Volume per atom and elastic constant C33 for crystals of space group P6_3/mmc

14 crystals of space group P6_3/mmc are listed below with their volume per atom and elastic constant C33. All values were calculated with PBEsol in VASP.

```
crystal,volume per atom (Å³),C33 (GPa)
ZrOs2,16.5,424.41
ScOs2,16.3,323.61
Nb2Al3Ni,14.6,313.27
Cu,11.4,285.74
LiNbO2,9.4,256.34
HfBeSi,13.8,252.84
ScInO3,12.8,252.23
ZrAs,19.9,216.64
Al,16.2,122.85
LiAuSn,18.9,91.25
Mg3Cd,21.1,74.66
Li2MgSn,21.3,63.02
RbZnBr3,29.5,43.41
KLiS,22.2,40.05
```

A higher elastic constant C33 mostly goes with a smaller volume per atom in this table. One case against the trend: for ZrOs2 the elastic constant C33 is 424.41 GPa and the volume per atom is 16.5 Å³, for ScInO3 the elastic constant C33 is 252.23 GPa and the volume per atom is 12.8 Å³. The higher elastic constant C33 here comes with the larger volume per atom. For ZrOs2 the elastic constant C33 is 424.41 GPa, the highest elastic constant C33 listed. For KLiS it is 40.05 GPa, the lowest elastic constant C33 listed.